**Effective hole mass, mean nearest-neighbour distance and band gap across a set of crystals of space group Pm**

For 16 crystals of space group Pm the table gives effective hole mass, mean nearest-neighbour distance and band gap. The numbers were calculated with rev-vdW-DF2, run in VASP 6.6.1.

| crystal | hole mass (mₑ) | mean nearest-neighbour distance (Å) | band gap (eV) |
|---|---|---|---|
| B2PN | 1.28 | 1.56 | 1.477 |
| Mo2SeS3 | 0.82 | 2.43 | 0.800 |
| Mo4Te2Se3S3 | 1.18 | 2.50 | 0.669 |
| Sc3SbTe4Se2 | 0.68 | 2.81 | 0.521 |
| WMoTe3S | 2.83 | 2.57 | 0.515 |
| Sb3As5Se12 | 0.43 | 2.56 | 0.404 |
| Sn8Te3Se4S | 0.32 | 2.81 | 0.486 |
| Mo4Te3Se5 | 1.40 | 2.59 | 0.696 |
| Hf2Se3S | 0.26 | 2.61 | 0.375 |
| WMoSe3S | 0.93 | 2.48 | 0.822 |
| WMo3Te2S6 | 1.00 | 2.46 | 0.773 |
| Sn8TeSe5S2 | 0.42 | 2.76 | 0.542 |
| Ge7SnTeSe5S2 | 0.48 | 2.56 | 0.633 |
| Mo4Se7S | 0.98 | 2.51 | 0.785 |
| InSbSe | 0.57 | 2.73 | 0.714 |
| ZrHfSn2S8 | 0.62 | 2.55 | 0.844 |

B2PN has the largest band gap in the table, 1.477 eV, while Hf2Se3S has the smallest, 0.375 eV. Crystals with a larger band gap tend to have a smaller mean nearest-neighbour distance, though not in every case.

The trend fails for InSbSe and Sb3As5Se12. InSbSe leads in band gap, 0.714 eV to 0.404 eV, and yet its mean nearest-neighbour distance of 2.73 Å is larger than the 2.56 Å of Sb3As5Se12. Averaged over the 12 crystals that contain selenium, the band gap is 0.621 eV, against 0.902 eV for the rest.

These results do not settle whether every crystal here can be made. Some of them are only known on paper.